Overview of the calculated shear modulus, volume per atom and bulk modulus of crystals of three elements

The shear modulus, volume per atom and bulk modulus reported here for 12 crystals of three elements are calculated values. They were obtained with MACE, using MACE-MPA-0+D3(BJ).

| crystal | structure | shear modulus (GPa) | volume per atom (Å³) | bulk modulus (GPa) |
|---|---|---|---|---|
| Hf3SiO8 | P-43m | 95 | 10.428 | 246 |
| Ta3SbO10 | Pm | 78 | 14.075 | 193 |
| TaCuO3 | R-3c | 70 | 11.184 | 216 |
| W3SeS5 | Cm | 45 | 18.240 | 66 |
| W2TeS3 | Imm2 | 32 | 19.587 | 58 |
| Mg3AsP | Cmme | 28 | 21.914 | 58 |
| SiSn3S8 | C2/m | 25 | 21.217 | 44 |
| Ba4TeSe3 | Pm-3m | 24 | 37.652 | 40 |
| Sn4Se5S3 | Cm | 20 | 24.308 | 31 |
| Ga2Se2S3 | C2/m | 15 | 22.674 | 28 |
| Sb4Te3S3 | P2/m | 14 | 27.716 | 30 |
| Cs2TeI6 | Fm-3m | 6 | 45.306 | 13 |

- The shear moduli and volumes per atom in the table are broadly anticorrelated: crystals with a higher shear modulus mostly show a smaller volume per atom.
- This trend is not followed by Ba4TeSe3 and Ga2Se2S3. For Ba4TeSe3, the shear modulus is 24 GPa and the volume per atom is 37.652 Å³, while for Ga2Se2S3 they are 15 GPa and 22.674 Å³. Thus the shear modulus of Ba4TeSe3 is higher, but its volume per atom is larger.
- The mean volume per atom amounts to 11.896 Å³ for the 3 crystals that contain oxygen and to 26.513 Å³ for all other crystals in the table.
- The largest volume per atom in the table is found for Cs2TeI6, at 45.306 Å³, and the smallest for Hf3SiO8, at 10.428 Å³.